For this exercise we take 10 crystals that contain scandium and tabulate their effective hole mass, effective electron mass and band gap. Every value was calculated with AM05, using SIESTA 5.4.2. All geometries were taken from earlier relaxations with r2SCAN.

```
crystal            hole mass (mₑ)  electron mass (mₑ)  band gap (eV)
ScAlGaInAs4 (Pm)            0.143                 0.1           0.70
YScBN3 (Imm2)               1.183                 0.4           0.76
LaScB2Te6 (R-3)             0.377                 0.7           0.80
YScGaN3 (Imm2)              0.438                 0.3           0.80
YScInN3 (Imm2)              0.601                 0.4           1.08
LaScB2S6 (R-3)              0.684                 1.0           1.83
La2ScAlO6 (P-6m2)           2.304                 1.0           3.21
Lu2YSc3O9 (P3m1)            0.914                 1.4           3.33
LaSc3O6 (Imm2)              1.099                 1.7           3.52
LaScO3 (P3m1)               1.944                 1.0           3.53
```

No crystal in the table exceeds the band gap of LaScO3, which is 3.53 eV, and none falls below that of ScAlGaInAs4, which is 0.70 eV. The effective electron mass and the band gap broadly rise together: the crystals with a larger effective electron mass are, for the most part, those with a larger band gap. This does not hold for every pair. Although the effective electron mass of Lu2YSc3O9 (1.4 mₑ) is larger than that of LaScO3 (1.0 mₑ), the band gap of Lu2YSc3O9 is smaller: 3.33 eV against 3.53 eV. Of the crystals listed, 4 contain oxygen. Their mean band gap is 3.40 eV, against 0.99 eV for the others.